Here we turn to 16 crystals of space group P6/mmm. Their mean nearest-neighbour distance and c-axis product of resistivity and mean free path, as calculated with PBEsol in the unnamed code, are listed in the table that follows.

| crystal | mean nearest-neighbour distance (Å) | c-axis product of resistivity and mean free path (×10⁻¹⁶ Ω m²) |
|---|---|---|
| TaC2 | 2.02 | 3.990 |
| TaP2 | 2.52 | 4.366 |
| Cu2Mo | 2.44 | 6.098 |
| TiCu2 | 2.45 | 6.208 |
| YCu5 | 2.53 | 6.328 |
| AlB2 | 1.95 | 6.737 |
| TaCu2 | 2.49 | 7.256 |
| In2Ni3Sb | 2.60 | 7.591 |
| SrAg5 | 2.88 | 8.048 |
| PdSn | 2.75 | 8.587 |
| InNi3Sn2 | 2.60 | 9.709 |
| NbAl2 | 2.65 | 10.061 |
| LaIr3B2 | 2.36 | 10.762 |
| SrSi2 | 2.67 | 25.504 |
| SrGe2 | 2.83 | 26.655 |
| CsAu2 | 3.02 | 216.923 |

On the whole, crystals with a larger mean nearest-neighbour distance also tend to have a larger c-axis product of resistivity and mean free path, although the trend is not without exceptions. YCu5 is one case that doesn't fit. Its mean nearest-neighbour distance of 2.53 Å is larger than the 2.36 Å of LaIr3B2. Its c-axis product of resistivity and mean free path of 6.328 ×10⁻¹⁶ Ω m² is smaller than the 10.762 ×10⁻¹⁶ Ω m² of LaIr3B2. In the table, CsAu2 has the largest mean nearest-neighbour distance and AlB2 the smallest, with values of 3.02 Å and 1.95 Å respectively.